**Density, volume per atom and formation energy for a set of crystals of space group Pm**

Please find below the density, volume per atom and formation energy of 16 crystals of space group Pm, which I calculated with PET-OMAD-S in UPET 0.3.1. The mean atomic mass in the table is not a result of the calculations. It follows directly from the formula.

```
crystal        mean atomic mass (u)  density (g/cm³)  volume per atom (Å³)  formation energy (eV/atom)
ZrSi7C8                       23.99            3.606                 11.05                     -0.1375
Mg2Zn2Te3S                    74.28            4.417                 27.92                     -0.6418
Ge2SiN4                       32.77            4.648                 11.71                     -0.5393
ZrSiC2                        35.83            4.794                 12.41                     -0.1181
Ba4I5Cl3                     107.51            4.888                 36.52                     -2.1925
Zr3Si5Ge4C4                   47.04            5.275                 14.81                     -0.0817
Ge5SnN8                       42.42            5.424                 12.99                     -0.0964
GeSn2Pb                      129.31            6.477                 33.15                      0.1338
InAlN2                        42.45            6.742                 10.46                     -0.4666
Zn2Hg2Te3S                   118.35            6.822                 28.81                     -0.2566
Zn2Hg2TeSe3                  112.06            6.938                 26.82                     -0.3649
AgAu3Hg4Te4I4                157.45            7.952                 32.88                     -0.1434
Zr2PdPtSi4                    74.54            8.030                 15.41                     -0.7736
TaNb2CN2                      67.80            9.798                 11.49                     -0.9645
Hf4Ti2C3N3                    73.98           11.037                 11.13                     -1.5005
Pt4Si3Ge                     117.15           12.806                 15.19                     -0.6763
```

- Of the crystals in the table, Ba4I5Cl3 has the largest volume per atom, at 36.52 Å³, and InAlN2 has the smallest volume per atom, at 10.46 Å³.
- The mean atomic mass and the volume per atom tend to rise together: crystals with a higher mean atomic mass mostly show a larger volume per atom.
- An exception can be seen in Hf4Ti2C3N3, whose mean atomic mass (73.98 u) is higher than that of Ge5SnN8 (42.42 u), while its volume per atom (11.13 Å³) is smaller than that of Ge5SnN8 (12.99 Å³).
- Mg2Zn2Te3S and Zr2PdPtSi4 have nearly the same mean atomic mass (74.28 u and 74.54 u) but clearly different values of volume per atom (27.92 Å³ and 15.41 Å³).
- Averaged over the 4 crystals that contain tellurium, the volume per atom is 29.11 Å³. For the remaining crystals it is 16.36 Å³.